A table of crystals of four elements with their minimum direct gap, density, formation energy and mean nearest-neighbour distance

The following table collects the minimum direct gap, density, formation energy and mean nearest-neighbour distance for 15 crystals of four elements. Every entry comes from a calculation with PBE in VASP 6.6.1.

| crystal | structure | minimum direct gap (eV) | density (g/cm³) | formation energy (eV/atom) | mean nearest-neighbour distance (Å) |
|---|---|---|---|---|---|
| LuMgAlC2 | P-4m2 | 1.11 | 5.5 | 0.024 | 2.24 |
| SiGeC4N8 | P-43m | 4.41 | 1.4 | -0.009 | 1.28 |
| Cd5TeSeS3 | Imm2 | 0.45 | 5.0 | -0.575 | 2.62 |
| RbScZnN2 | P-4m2 | 1.86 | 3.8 | -0.600 | 2.32 |
| TiZnCu2S4 | I-4 | 1.04 | 4.0 | -0.748 | 2.32 |
| Ba2Li2AsP | Pmm2 | 0.64 | 4.1 | -0.919 | 2.85 |
| YSc2In2N5 | I4mm | 0.66 | 6.2 | -0.924 | 2.28 |
| Mg2Zn2SeS3 | Pm | 1.96 | 3.3 | -1.044 | 2.41 |
| LuAgPF | R3m | 0.70 | 8.1 | -1.547 | 2.45 |
| LaScBi2O6 | R3 | 3.13 | 7.3 | -2.310 | 2.21 |
| Hf2SiPbO8 | I-4m2 | 2.00 | 7.9 | -2.525 | 1.89 |
| NaLiTa2O6 | Amm2 | 2.90 | 6.4 | -2.642 | 1.99 |
| SrHf2SnO6 | Amm2 | 3.42 | 7.6 | -2.953 | 2.12 |
| MgZrAl2O6 | R32 | 3.74 | 4.6 | -2.968 | 1.92 |
| NaLaTi2O6 | Amm2 | 2.42 | 4.9 | -3.061 | 2.05 |

If we sort by minimum direct gap, SiGeC4N8 comes out on top with 4.41 eV and Cd5TeSeS3 ends up last with 0.45 eV. As a rule, a larger mean nearest-neighbour distance tends to come with a smaller minimum direct gap in this table, though not in every case. An exception appears with SrHf2SnO6 and Hf2SiPbO8. Although SrHf2SnO6 has the larger mean nearest-neighbour distance (2.12 Å against 1.89 Å), its minimum direct gap of 3.42 eV is larger than the 2.00 eV of Hf2SiPbO8. A useful pair to look at is LuMgAlC2 and LaScBi2O6. With a mean nearest-neighbour distance of 2.24 Å and 2.21 Å they are close, yet the minimum direct gap is 1.11 eV for LuMgAlC2 and 3.13 eV for LaScBi2O6.